Comparing density of states near the Fermi level, product of resistivity and mean free path, lattice parameter a and Drude plasma energy across crystals of the Cu3Au type

Below, the table shows the density of states near the Fermi level, product of resistivity and mean free path, lattice parameter a and Drude plasma energy of 7 crystals of the Cu3Au type, as we calculate them with r2SCAN in the unnamed code.

| crystal | DOS within 0.2 eV of the Fermi level (states/eV per atom) | resistivity × mean free path (×10⁻¹⁶ Ω m²) | a (Å) | Drude plasma energy (eV) |
|---|---|---|---|---|
| ScZr3 | 1.5 | 8.9 | 4.54 | 4.60 |
| Sc3In | 1.8 | 11.0 | 4.52 | 3.30 |
| Ti3In | 1.0 | 13.8 | 4.15 | 3.14 |
| MgAg3 | 0.3 | 8.6 | 4.12 | 8.98 |
| Ti3Al | 1.0 | 12.3 | 4.04 | 3.29 |
| MgPd3 | 0.9 | 8.4 | 3.93 | 6.04 |
| TaCo3 | 0.7 | 10.9 | 3.60 | 4.40 |

The largest lattice parameter a we find is that of ScZr3, 4.54 Å, and the smallest lattice parameter a is that of TaCo3, 3.60 Å. The lattice parameter a and the density of states near the Fermi level mostly rise together: a larger lattice parameter a usually comes with a higher density of states near the Fermi level. Compared with MgPd3, MgAg3 goes against the trend. It has a larger lattice parameter a, 4.12 Å instead of 3.93 Å, and still its density of states near the Fermi level of 0.3 states/eV per atom is lower than the 0.9 states/eV per atom of MgPd3.